The table lists volume per atom and formation energy for 8 crystals of three elements. All values were calculated with PET-OMAD-S in UPET 0.3.1.

```
crystal	structure	volume per atom (Å³)	formation energy (eV/atom)
YScN2	P3m1	15.1	-1.79
CsCdSb	P4/nmm	35.3	-0.42
NbVC2	P-6	11.0	-0.05
ZnCd3Se4	P3m1	26.7	-0.57
La4PTe3	Pm-3m	31.2	-1.40
Ti5Al2C3	R-3m	12.9	-0.81
KAuS	Cmcm	26.9	-0.72
TiWN	Cm	11.9	-1.01
```

Is volume per atom related to formation energy in this table? Not in any clear way. The volume per atom ranges from 11.0 Å³ for NbVC2 to 35.3 Å³ for CsCdSb.